**Band gap, electron affinity and ionisation energy for films that contain oxygen: calculated values**

For 8 films that contain oxygen, the band gap, electron affinity and ionisation energy were calculated with PBEsol, using ABINIT, and are collected in the following table.

| crystal | crystal structure | film | band gap (eV) | electron affinity (eV) | ionisation energy (eV) |
|---|---|---|---|---|---|
| SiO2(0001) | P3_221 | 12.7 Å | 3.77 | 4.615 | 8.38 |
| HfTiO4(100) | C2 | 9.7 Å | 3.06 | 4.630 | 7.69 |
| Li2NbBiO6(11-20) | R-3 | 5.2 Å | 1.15 | 5.614 | 6.76 |
| HfZn2SnO6(010) | P2_1/c | 8.0 Å | 1.98 | 4.566 | 6.55 |
| Al3GaO6(0001) | – | 9 Å, Ga at the surface | 3.92 | 2.465 | 6.39 |
| LiAlO2(001) | P4_12_12 | 4.7 Å | 3.50 | 2.617 | 6.12 |
| BaO(001) | rock salt | 8.4 Å | 2.07 | 1.092 | 3.16 |
| ScAl3O6(0001) | – | 9 Å, Sc at the surface | 1.95 | 1.025 | 2.98 |

The largest band gap in the table is found for Al3GaO6(0001) (3.92 eV), and the smallest for Li2NbBiO6(11-20) (1.15 eV). In this table, the ionisation energy does not follow the band gap in any clear way. The band gap is almost equal for HfZn2SnO6(010) (1.98 eV) and ScAl3O6(0001) (1.95 eV), whereas the ionisation energy differs clearly, at 6.55 eV against 2.98 eV.